### Crystals of space group Cm: effective electron mass and band gap

For 6 crystals of space group Cm, the effective electron mass and band gap were computed at the SCAN level in VASP and are listed here. The structures used here had been relaxed beforehand with PBEsol. The column for mean atomic mass came from the formula alone, not from the calculations.

| crystal | electron mass (mₑ) | band gap (eV) | mean atomic mass (u) |
|---|---|---|---|
| Si5Sn3 | 0.24 | 0.41 | 62.07 |
| Sn4Se3S5 | 0.37 | 0.74 | 72.67 |
| TaNbAl2O8 | 1.50 | 4.12 | 37.98 |
| ScGa2In3N6 | 0.14 | 1.10 | 51.08 |
| Al6PN5 | 0.28 | 1.13 | 21.91 |
| MnCdS2 | 0.26 | 1.83 | 57.87 |

Of the crystals in the table, TaNbAl2O8 had the largest band gap (4.12 eV) and Si5Sn3 the smallest band gap (0.41 eV). The band gap and the mean atomic mass mostly moved in opposite directions: where the band gap was larger, the mean atomic mass was usually lower. An exception to this was found in Sn4Se3S5 compared with Si5Sn3: 0.74 eV against 0.41 eV for the band gap, which is larger for Sn4Se3S5, but 72.67 u against 62.07 u for the mean atomic mass, which is higher for Sn4Se3S5.